## Density of states near the Fermi level and work function, films with (010) faces

This table gives 15 films with (010) faces with their density of states near the Fermi level and work function, calculated in GPAW with PBEsol.

| crystal | crystal structure | film | DOS within 0.2 eV of the Fermi level (states/eV per atom) | work function (eV) |
|---|---|---|---|---|
| Si2GeC(010) | Cm | 5.1 Å | 0.399 | 5.116 |
| Mn2Fe3Co5(010) | – | 10 Å, Mn at the surface | 1.024 | 4.950 |
| CuRuBC(010) | Amm2 | 3.5 Å | 0.791 | 4.838 |
| AlMo3(010) | Immm | 4.4 Å | 1.111 | 4.808 |
| PtIrSi2(010) | P2_1/m | 3.6 Å | 0.478 | 4.698 |
| WMo2C3(010) | Cm | 5.8 Å | 0.525 | 4.466 |
| CoNiSiGe(010) | Pmc2_1 | 11.6 Å | 0.361 | 4.378 |
| TaNbB2(010) | Amm2 | 6.5 Å | 0.663 | 4.238 |
| In4AuPdSb4(010) | C222 | 17.7 Å | 0.440 | 4.212 |
| Zr2ZnNiGe2(010) | Immm | 5.7 Å | 0.892 | 4.202 |
| ZrRuP(010) | Pnma | 5.8 Å | 0.670 | 4.126 |
| Zr2ZnAl2Ni(010) | C2/m | 7.6 Å | 0.907 | 4.081 |
| SnPb2Bi3(010) | – | 13 Å, Sn at the surface | 0.526 | 3.897 |
| Hf2TiMoC4(010) | C2/m | 4.7 Å | 0.529 | 3.853 |
| Zr2HfAl3Ni3(010) | Amm2 | 11.8 Å | 0.642 | 3.774 |

Density of states near the Fermi level is highest for AlMo3(010) (1.111 states/eV per atom) and lowest for CoNiSiGe(010) (0.361 states/eV per atom). Sorting by work function gives no clear trend in density of states near the Fermi level. The 3 crystals that contain silicon have a mean density of states near the Fermi level of 0.413 states/eV per atom, the rest 0.727 states/eV per atom.